Unnamed-code calculations at the r2SCAN level supplied the refractive index, formation energy and mean nearest-neighbour distance of the 15 crystals of three elements collected here.

| crystal | structure | long-wavelength refractive index | formation energy (eV/atom) | mean nearest-neighbour distance (Å) |
|---|---|---|---|---|
| TaBO4 | I4_1/amd | 2.19 | −2.93 | 1.564 |
| RbZnF3 | cubic perovskite | 1.55 | −2.82 | 2.224 |
| HfSiSe4 | I4_1/amd | 3.10 | −0.84 | 2.349 |
| MgCdSe2 | R3m | 2.28 | −1.11 | 2.596 |
| Ge2SnN4 | Pm | 2.31 | 0.04 | 1.875 |
| ZrHf3O8 | I-42m | 2.19 | −3.75 | 2.060 |
| Ca2MgN2 | Cc | 2.45 | −0.86 | 2.185 |
| LaYO3 | C2/m | 2.07 | −3.74 | 2.288 |
| YNbO4 | C2/m | 1.99 | −3.35 | 1.969 |
| MgZn4O5 | Imm2 | 1.99 | −1.87 | 1.967 |
| SrHfO3 | R-3 | 1.90 | −3.57 | 2.131 |
| MgPb2Br6 | P-31m | 2.10 | −1.34 | 2.786 |
| AlBN2 | Pmc2_1 | 2.12 | −1.21 | 1.658 |
| Cs3RbF4 | Pm-3m | 1.49 | −2.85 | 2.967 |
| Al5AsP4 | I-4 | 2.74 | −0.72 | 2.380 |

As a rule, though not without exceptions, the formation energy is higher where the refractive index is higher. One pair that goes against it is ZrHf3O8 and RbZnF3. Although ZrHf3O8 has the higher refractive index, 2.19 compared with 1.55, its formation energy of −3.75 eV/atom is lower than the −2.82 eV/atom of RbZnF3.

Comparing LaYO3 with Cs3RbF4 gives one more exception. The higher refractive index belongs to LaYO3, at 2.07 against 1.49, but its formation energy of −3.74 eV/atom is still lower than the −2.85 eV/atom of Cs3RbF4. Of all the crystals listed, HfSiSe4 has the highest refractive index (3.10) and Cs3RbF4 the lowest refractive index (1.49).